Calculated values of minimum direct gap and effective electron mass follow for 9 crystals of space group P1. Method: PBE. Program: CP2K 2026.2. Structures were not relaxed in these runs. They had been relaxed earlier with PBEsol. Mean atomic mass comes from the chemical formula, not from the calculations.

| crystal | mean atomic mass (u) | minimum direct gap (eV) | electron mass (mₑ) |
|---|---|---|---|
| HfSiCO6 | 35 | 4.8 | 1.81 |
| K2Li8NbSbO10 | 23 | 3.7 | 0.86 |
| SiGe2CN4O2 | 27 | 3.9 | 0.59 |
| LaYSiGeO7 | 40 | 4.5 | 0.50 |
| ScInSiGeO7 | 34 | 3.4 | 0.44 |
| Mg4ZrSi2SnN8 | 30 | 3.0 | 0.35 |
| Mg4HfSi2SnN8 | 35 | 3.0 | 0.34 |
| Mg4Si2GeSnN8 | 29 | 3.2 | 0.30 |
| Al2Ga3InAs4P2 | 62 | 1.0 | 0.08 |

The trend is positive. Crystals whose effective electron mass is larger usually show a larger minimum direct gap. The trend fails for K2Li8NbSbO10 and LaYSiGeO7. Of the two, K2Li8NbSbO10 has the larger effective electron mass, at 0.86 mₑ against 0.50 mₑ. Yet its minimum direct gap of 3.7 eV is smaller than the 4.5 eV of LaYSiGeO7. The minimum direct gap ranges from 1.0 eV for Al2Ga3InAs4P2 to 4.8 eV for HfSiCO6. Grouped by whether they contain oxygen: mean minimum direct gap is 4.1 eV for the 5 that do and 2.5 eV for those that do not.